Exercise: extinction coefficient at 589 nm, refractive index at 589 nm and mean nearest-neighbour distance for a set of crystals that contain nitrogen

For this exercise, the extinction coefficient at 589 nm, refractive index at 589 nm and mean nearest-neighbour distance of 9 crystals that contain nitrogen were calculated with SCAN, using VASP, and collected in the table below.

<table>
<tr><th>crystal</th><th>extinction coefficient at 589 nm</th><th>refractive index at 589 nm</th><th>mean nearest-neighbour distance (Å)</th></tr>
<tr><td>ZrVN2 (P4/mmm)</td><td>0.67</td><td>2.2</td><td>2.22</td></tr>
<tr><td>VN (rock salt)</td><td>3.93</td><td>0.8</td><td>2.05</td></tr>
<tr><td>BaHfN2O8 (P-3m1)</td><td>0.00</td><td>1.8</td><td>1.54</td></tr>
<tr><td>ScB3N4 (P-43m)</td><td>0.00</td><td>2.5</td><td>1.69</td></tr>
<tr><td>Zr2HfTiN2 (Amm2)</td><td>2.59</td><td>3.2</td><td>2.18</td></tr>
<tr><td>ScB3N4 (Amm2)</td><td>0.09</td><td>2.6</td><td>1.58</td></tr>
<tr><td>ZrN (rock salt)</td><td>3.33</td><td>0.2</td><td>2.29</td></tr>
<tr><td>Al3B3SbP2N3 (P31m)</td><td>0.08</td><td>3.1</td><td>1.80</td></tr>
<tr><td>Zr2TiTaN2 (Amm2)</td><td>2.80</td><td>3.3</td><td>2.15</td></tr>
</table>

We split the table into the 3 crystals that contain boron and the others. The mean extinction coefficient at 589 nm was 0.06 for the first group and 2.22 for the second. On the whole, the extinction coefficient at 589 nm was higher where the mean nearest-neighbour distance was larger. This did not hold for ZrVN2 and VN. Although the mean nearest-neighbour distance was larger for ZrVN2 (2.22 Å) than for VN (2.05 Å), the extinction coefficient at 589 nm of ZrVN2 (0.67) was lower than that of VN (3.93).